Crystals that contain gallium: band gap and effective electron mass

Here we collect the band gap and effective electron mass of 19 crystals that contain gallium. The values come from calculations with LDA, run in GPAW. Before these calculations, the structures were relaxed with a different method, r2SCAN. The formula alone gives the mean atomic mass. No calculation is needed for it.

| crystal | structure | mean atomic mass (u) | band gap (eV) | electron mass (mₑ) |
|---|---|---|---|---|
| GaInTeSe | Ima2 | 98 | 0.374 | 0.21 |
| Ga2CdSe4 | I-4 | 81 | 1.273 | 0.13 |
| GaIn3Te2S4 | Cm | 80 | 1.409 | 0.20 |
| GaInTeS2 | Cc | 75 | 1.496 | 0.21 |
| Ga4As3P | Cm | 67 | 0.600 | 0.05 |
| Ga6In2SbAsP6 | P1 | 64 | 0.512 | 0.06 |
| Al2Ga4SbAs3P2 | Cm | 62 | 0.384 | 0.09 |
| Ga3InAsP3 | Cm | 61 | 0.783 | 0.06 |
| Ga5As2P3 | C2 | 59 | 1.127 | 0.07 |
| YGaIn2N4 | Pm | 56 | 0.606 | 0.12 |
| AlGaIn2S6 | P1 | 52 | 1.247 | 0.24 |
| GaB5As6 | Pmm2 | 48 | 0.307 | 0.29 |
| Al2Ga3InN6 | Cm | 38 | 1.727 | 0.21 |
| AlGa2InO6 | R3 | 38 | 2.640 | 0.25 |
| GaInF6 | R-3 | 37 | 4.380 | 0.49 |
| Al2GaInN4 | Pm | 37 | 1.731 | 0.21 |
| GaBP2 | R3m | 36 | 0.404 | 0.31 |
| YAl2GaN4 | Pm | 34 | 2.112 | 0.27 |
| Al5GaN6 | P31m | 24 | 3.884 | 0.30 |

The smallest effective electron mass belongs to Ga4As3P (0.05 mₑ). The largest belongs to GaInF6 (0.49 mₑ). In most cases, a higher mean atomic mass comes with a smaller effective electron mass. GaInTeSe and Ga3InAsP3 break the pattern. The mean atomic mass is 98 u for GaInTeSe and 61 u for Ga3InAsP3. The effective electron mass is 0.21 mₑ for GaInTeSe and 0.06 mₑ for Ga3InAsP3, so that of GaInTeSe is larger. Among these crystals, 6 contain arsenic. Their mean effective electron mass is 0.10 mₑ. For the rest it is 0.24 mₑ.